Table below has 19 crystals with the Heusler structure. Columns: lattice parameter a, product of resistivity and mean free path and Young's modulus. All values calculated with PBE in VASP.

| crystal | a (Å) | resistivity × mean free path (×10⁻¹⁶ Ω m²) | Young's modulus (GPa) |
|---|---|---|---|
| TiGa2Ag | 6.450 | 10.3 | 41.48 |
| TiTaRu2 | 6.258 | 9.6 | 200.61 |
| TaWMo2 | 6.400 | 7.7 | 297.08 |
| TiTaCu2 | 6.197 | 11.1 | 83.42 |
| NbAlW2 | 6.383 | 7.3 | 126.41 |
| LiIn2Rh | 6.527 | 9.6 | 98.05 |
| ScInCu2 | 6.429 | 13.4 | 116.29 |
| Ni2AgSn | 6.192 | 7.7 | 86.22 |
| Ru2SiGe | 5.977 | 14.5 | 235.73 |
| Al2CoIr | 5.894 | 16.3 | 240.20 |
| MgScAg2 | 6.763 | 10.5 | 74.14 |
| Sc2CuAg | 6.715 | 10.8 | 88.17 |
| SrCaCd2 | 7.923 | 13.2 | 39.77 |
| MgAlAg2 | 6.522 | 11.6 | 79.88 |
| LiMg2Zn | 6.626 | 12.1 | 74.46 |
| RuWMo2 | 6.285 | 5.1 | 233.79 |
| TiNbRu2 | 6.255 | 9.7 | 184.99 |
| BaSrCd2 | 8.344 | 18.8 | 33.44 |
| YZn2Cu | 6.541 | 14.6 | 46.74 |

Most crystals here follow one pattern. The higher the Young's modulus, the smaller the lattice parameter a. A few break it. Compare TaWMo2 and Ni2AgSn. TaWMo2 has the higher Young's modulus, 297.08 GPa against 86.22 GPa. But its lattice parameter a is larger, 6.400 Å against 6.192 Å. A further exception is Sc2CuAg versus TiGa2Ag. Sc2CuAg has Young's modulus 88.17 GPa and lattice parameter a 6.715 Å. TiGa2Ag has Young's modulus 41.48 GPa and lattice parameter a 6.450 Å. The higher Young's modulus goes with the larger lattice parameter a here too. Largest value of Young's modulus is for TaWMo2 (297.08 GPa). Smallest is for BaSrCd2 (33.44 GPa).